### Survey of mean nearest-neighbour distance, minimum optical phonon frequency and formation energy in crystals of space group R3m

For 9 crystals of space group R3m, the mean nearest-neighbour distance, minimum optical phonon frequency and formation energy were calculated with MACE-MPA-0 in MACE. The results follow.

| crystal | mean nearest-neighbour distance (Å) | min. optical phonon at Γ (cm⁻¹) | formation energy (eV/atom) |
|---|---|---|---|
| GaAsO3 | 1.85 | 180.10 | -1.607 |
| GaAlN2 | 1.91 | 164.80 | -0.988 |
| NbVPC | 2.21 | 153.28 | -0.604 |
| AlGa6As3P4 | 2.41 | 37.65 | -0.420 |
| GaAuTe2 | 2.69 | 29.89 | -0.210 |
| GaIn4Sb5 | 2.81 | 25.31 | -0.117 |
| GeBiSbTe4 | 3.01 | 16.72 | -0.042 |
| CeGa3B3 | 1.99 | -43.69 | 0.144 |
| InBP2 | 2.13 | 83.06 | 0.160 |

Where the formation energy is higher, the minimum optical phonon frequency is mostly lower. An exception is InBP2. With a higher formation energy than GaIn4Sb5 (0.160 eV/atom and -0.117 eV/atom), it has the higher minimum optical phonon frequency (83.06 cm⁻¹ and 25.31 cm⁻¹). GaAsO3 shows the highest minimum optical phonon frequency of the set, 180.10 cm⁻¹, and CeGa3B3 the lowest, -43.69 cm⁻¹. Imaginary phonon frequencies are listed here as negative values. A structure with one or more of them is not stable in this form.